Below are calculated values of estimated Vickers hardness, Debye temperature, volume per atom and maximum zone-centre phonon frequency without LO shift for 7 crystals that contain carbon. The calculations used PBEsol in VASP.

| crystal | structure | estimated Vickers hardness (GPa) | elastic Debye temperature (K) | volume per atom (Å³) | max. phonon at Γ, no LO shift (cm⁻¹) |
|---|---|---|---|---|---|
| Si4SnC5 | Imm2 | 23.93 | 890.21 | 11.299 | 863.3 |
| Ge3C5 | P-43m | 27.64 | 858.73 | 10.104 | 830.6 |
| Si3SnC4 | Pmm2 | 22.83 | 841.33 | 11.557 | 841.9 |
| Si7C | I-42m | 11.23 | 693.54 | 17.071 | 696.1 |
| Si2GeC | I-42d | 14.58 | 662.71 | 14.819 | 701.4 |
| Si7C | Pmm2 | 10.20 | 662.05 | 17.153 | 697.7 |
| SiGe2C | P-4m2 | 11.42 | 520.06 | 16.277 | 569.1 |

The Debye temperature is highest for Si4SnC5, with 890.21 K. It is lowest for SiGe2C, with 520.06 K. In this table, the Debye temperature tends to be higher where the maximum zone-centre phonon frequency without LO shift is higher. Compare Si3SnC4 with Ge3C5. The maximum zone-centre phonon frequency without LO shift of Si3SnC4 is higher, at 841.9 cm⁻¹ versus 830.6 cm⁻¹. Its Debye temperature, at 841.33 K versus 858.73 K, is lower all the same.